VASP 6.6.1 calculations with LAK provided the degree of spin polarisation near the Fermi level and maximum atomic spin moment of the 16 crystals that contain vanadium in the table. The crystal structures were relaxed beforehand with PBEsol, a different method from the one used for these values. Unlike the other columns, the mean atomic mass is obtained directly from the formula and not from the calculations.

```
crystal    structure  degree of spin polarisation (%)  mean atomic mass (u)  max. spin moment of an atom (μB)
Sm2VZnO6      P4/mmm                             86.2                  51.3                             5.102
VMnB2O6          R-3                            100.0                  22.3                             4.216
VMnSb2         P-3m1                             16.4                  87.4                             3.525
Li3VTe4        Pm-3m                             81.6                  72.8                             3.373
VMnO4           Cmmm                            100.0                  28.3                             3.083
Li2HfVO4      P4/mmm                             68.3                  38.4                             2.218
VAlO3            R32                            100.0                  25.2                             1.866
VInO3            R3c                            100.0                  42.8                             1.838
HfV          WC type                             30.4                 114.7                             1.489
Hf2VRu2N5     I4/mmm                             64.2                  68.0                             1.401
Mg4VN4         P-43m                            100.0                  22.7                             1.132
VO2           rutile                            100.0                  27.6                             1.116
VPd3          I4/mmm                             36.4                  92.6                             1.050
TiVO4          I-4m2                            100.0                  27.1                             1.042
VNiSiGe       Pmn2_1                             34.4                  52.6                             0.994
VWO5            Amm2                             83.7                  45.0                             0.946
```

The 9 crystals that contain oxygen have a mean degree of spin polarisation near the Fermi level of 93.1 %, the others a mean of 51.9 %. Where the degree of spin polarisation near the Fermi level is higher, the mean atomic mass is mostly lower. Contrary to this tendency, the mean atomic mass of Sm2VZnO6 (51.3 u) is higher than that of Li2HfVO4 (38.4 u), even though the degree of spin polarisation near the Fermi level of Sm2VZnO6 (86.2 %) is higher than that of Li2HfVO4 (68.3 %).